This table collects our r2SCAN results for the elastic constant C44 and Debye temperature of 17 crystals that contain germanium. We run all calculations in the unnamed code.

| crystal | structure | C44 (GPa) | elastic Debye temperature (K) |
|---|---|---|---|
| GePb4Te5 | R-3m | 44.43 | 198.35 |
| GeTe | R3m | 26.78 | 216.78 |
| Ge3Sn5 | P-43m | 39.45 | 253.23 |
| Ge11Pb | P3m1 | 35.34 | 314.10 |
| TaRuGe | P4/nmm | 54.06 | 318.13 |
| Al4GeSb2Se | I-42m | 42.37 | 323.79 |
| MnCoIrGe | F-43m | 112.21 | 363.99 |
| SiGe7 | P3m1 | 48.69 | 396.56 |
| CoGe2 | I4/mcm | 49.83 | 422.99 |
| ZrNiGe | half-Heusler | 87.28 | 447.35 |
| SiGe | wurtzite | 51.01 | 477.79 |
| SiGe | zinc blende | 76.89 | 478.56 |
| Si5Ge3 | P-43m | 78.01 | 510.62 |
| TiMnRhGe | F-43m | 117.28 | 511.89 |
| Mo2GeC | P-6m2 | 196.63 | 581.43 |
| Ge3N4 | P6_3/m | 72.52 | 589.01 |
| Si13Ge | R3 | 61.91 | 621.89 |

The elastic constant C44 ranges from 26.78 GPa for GeTe to 196.63 GPa for Mo2GeC. We see Debye temperature and elastic constant C44 move together in most rows: a crystal with a higher Debye temperature usually has a higher elastic constant C44. Si13Ge and MnCoIrGe go against this tendency. The Debye temperature of Si13Ge is higher (621.89 K against 363.99 K), yet its elastic constant C44 is lower (61.91 GPa against 112.21 GPa). Likewise, Ge11Pb shows the higher Debye temperature (314.10 K, compared with 198.35 K for GePb4Te5), while its elastic constant C44 is lower: 35.34 GPa against 44.43 GPa for GePb4Te5. Mo2GeC and Ge3N4 have nearly the same Debye temperature (581.43 K and 589.01 K), but clearly different values of elastic constant C44: 196.63 GPa and 72.52 GPa.